The 12 crystals of space group R-3m in the table are listed with their volume per atom and density. These were obtained from calculations with PET-OMAD-S in UPET. The mean atomic mass is not a calculated result. It follows from the formula.

```
crystal   volume per atom (Å³)  mean atomic mass (u)  density (g/cm³)
YSc2                     25.91                  59.6              3.8
Zr4HfCN4                 11.89                  61.1              8.5
Sc                       23.60                  45.0              3.2
Mg4InSb                  25.78                  55.6              3.6
Ba3P2O8                  14.53                  46.3              5.3
YSi2                     20.33                  48.4              4.0
Hf3Ti2N5                 10.56                  70.1             11.0
Ru3W                     14.16                 121.8             14.3
LiMoN2                    9.43                  32.7              5.8
NiAg                     13.53                  83.3             10.2
V3Al3N8                   9.57                  24.7              4.3
ZrTa2B6                   9.32                  57.6             10.3
```

The density ranges from 3.2 g/cm³ for Sc to 14.3 g/cm³ for Ru3W. In most cases, a crystal whose volume per atom is larger has a lower density. Ru3W and LiMoN2 run against this tendency. Ru3W has the larger volume per atom, 14.16 Å³ against 9.43 Å³, but its density, 14.3 g/cm³, is higher than the 5.8 g/cm³ of LiMoN2. Ru3W takes more room per atom than LiMoN2 and is nevertheless denser. Its atoms are heavier on average, 121.8 u compared with 32.7 u, and since density is mean atomic mass over volume per atom, this is what makes Ru3W the denser crystal. NiAg and V3Al3N8 deviate too: the larger volume per atom belongs to NiAg (13.53 Å³, against 9.57 Å³ for V3Al3N8), but so does the higher density (10.2 g/cm³, against 4.3 g/cm³). Density equals mean atomic mass over volume per atom. For NiAg the volume per atom is larger than for V3Al3N8, but the mean atomic mass is also larger, 83.3 u against 24.7 u, and by a greater factor. Hence NiAg is the denser crystal. With volume per atom values of 9.43 Å³ and 9.32 Å³, LiMoN2 and ZrTa2B6 are nearly alike in this respect, yet their density is 5.8 g/cm³ and 10.3 g/cm³, respectively.